Computed band gap, ionisation energy and electron affinity for a set of films with (110) faces

The table below lists the band gap, ionisation energy and electron affinity of 11 films with (110) faces, all calculated with LDA in Quantum ESPRESSO. All structures entering these calculations had previously been relaxed with PBEsol.

```
crystal            crystal structure                    film  band gap (eV)  ionisation energy (eV)  electron affinity (eV)
NaSi2N3(110)                  Cmc2_1                   9.5 Å            3.1                    4.78                    1.66
Si(110)                      diamond         3.8 Å, H-capped            2.0                    5.24                    3.19
InP(110)                 zinc blende                  16.6 Å            0.8                    5.33                    4.49
CuCl(110)                zinc blende                   9.4 Å            1.1                    5.55                    4.46
LiI(110)                   rock salt                  10.5 Å            3.4                    5.86                    2.42
NaBr(110)                  rock salt                  12.6 Å            3.4                    6.17                    2.73
ZnS(110)                           –  10 Å, S at the surface            2.3                    6.22                    3.94
Ti3Sn3Se2S10(110)                  –  8 Å, Se at the surface            0.5                    6.27                    5.76
BN(110)                            –   8 Å, B at the surface            2.3                    6.90                    4.57
CaV2O6(110)                     C2/m                  13.7 Å            2.5                    7.66                    5.13
TiO2(110)                     rutile                   6.5 Å            2.3                    7.83                    5.50
```

The two ends of the range in ionisation energy are marked by TiO2(110), with 7.83 eV, and by NaSi2N3(110), with 4.78 eV. In these crystals, a larger electron affinity generally goes along with a higher ionisation energy. Comparing InP(110) with NaBr(110) shows a departure from the tendency: InP(110) has the larger electron affinity (4.49 eV versus 2.73 eV) but the lower ionisation energy (5.33 eV versus 6.17 eV). Si(110) and LiI(110) also go against the tendency. Although the electron affinity of Si(110) is larger (3.19 eV compared with 2.42 eV for LiI(110)), its ionisation energy of 5.24 eV is lower than the 5.86 eV found for LiI(110). Comparing InP(110) with BN(110) is instructive here: their electron affinity differs only slightly, 4.49 eV against 4.57 eV, while their ionisation energy is clearly different, 5.33 eV against 6.90 eV.